### Distance to the site's neighbours and density of states near the Fermi level for a set of point defects in crystals that contain barium

The table below lists distance to the site's neighbours and density of states near the Fermi level for 6 point defects in crystals that contain barium. All values were calculated with HSE06 in the unnamed plane-wave code.

```
crystal     crystal structure                      defect  mean distance to neighbours (Å)  DOS within 0.4 eV of the Fermi level (states/eV per atom)
Ba5Ga5Sn                P-6m2  Al-doped, cell of 44 atoms                             3.53                                                      0.358
Ba3Al3Ga2            P6_3/mmc  In-doped, cell of 32 atoms                             2.86                                                      0.341
BaMgAgGe2               I-4m2  In-doped, cell of 45 atoms                             2.84                                                      0.234
BaCu6As2               P4/mmm   P-doped, cell of 36 atoms                             2.35                                                      0.167
Ba2NaTa3O9              P-3m1   N-doped, cell of 30 atoms                             1.94                                                      0.158
Ba2IrO4                I4/mmm  Fe-doped, cell of 35 atoms                             2.04                                                      0.118
```

As a general tendency, the density of states near the Fermi level is higher in crystals whose distance to the site's neighbours is larger. An exception appears for Fe-doped Ba2IrO4 and N-doped Ba2NaTa3O9, where Fe-doped Ba2IrO4 has the larger distance to the site's neighbours (2.04 Å against 1.94 Å) but a lower density of states near the Fermi level (0.118 states/eV per atom against 0.158 states/eV per atom). A similar distance to the site's neighbours does not mean a similar density of states near the Fermi level: In-doped Ba3Al3Ga2 and In-doped BaMgAgGe2 have 2.86 Å and 2.84 Å, but 0.341 states/eV per atom and 0.234 states/eV per atom. At the two ends of the density of states near the Fermi level range sit Al-doped Ba5Ga5Sn, with 0.358 states/eV per atom, and Fe-doped Ba2IrO4, with 0.118 states/eV per atom.